Calculations with PBEsol in the unnamed plane-wave code give the maximum gap near the Fermi level and maximum shift of a host atom of the 11 nitrogen vacancies collected in the table.

```
crystal	crystal structure	defect	max. gap near the Fermi level (eV)	max. shift of a host atom (Å)
Si2Ge3SnN8	R3m	N vacancy (next to 2 Ge and 2 Si), cell of 27 atoms	0.4	0.172
SiGe4SnN8	R3m	N vacancy (next to 3 Ge and 1 Sn), cell of 27 atoms	0.3	0.244
Y3Sc4InN8	Pmmm	N vacancy (next to 4 Sc and 2 Y), cell of 31 atoms	0.3	0.119
AlIn7N8	Cm	N vacancy (site 1 of 6), cell of 31 atoms	0.8	0.429
ScAlN2	Pmmm	N vacancy (next to 2 Al and 4 Sc), +1.6% biaxial strain in the (100) plane, cell of 63 atoms	0.3	0.127
TaNbAl2N4O2	P1	N vacancy (site 1 of 4), cell of 29 atoms	1.5	0.202
BN	wurtzite	N vacancy, cell of 35 atoms	3.4	0.092
YN	P6_3/mmc	N vacancy, cell of 47 atoms	0.5	0.099
GaIn5N6	P3m1	N vacancy (site 2 of 6), cell of 35 atoms	0.4	0.100
AlGa2N3	Imm2	N vacancy (next to 1 Al and 3 Ga), cell of 29 atoms	2.1	0.137
YScGaN3	P3m1	N vacancy (next to 3 Sc and 3 Y), cell of 23 atoms	0.4	0.071
```

Knowing the maximum shift of a host atom of a crystal in this table tells us little about its maximum gap near the Fermi level.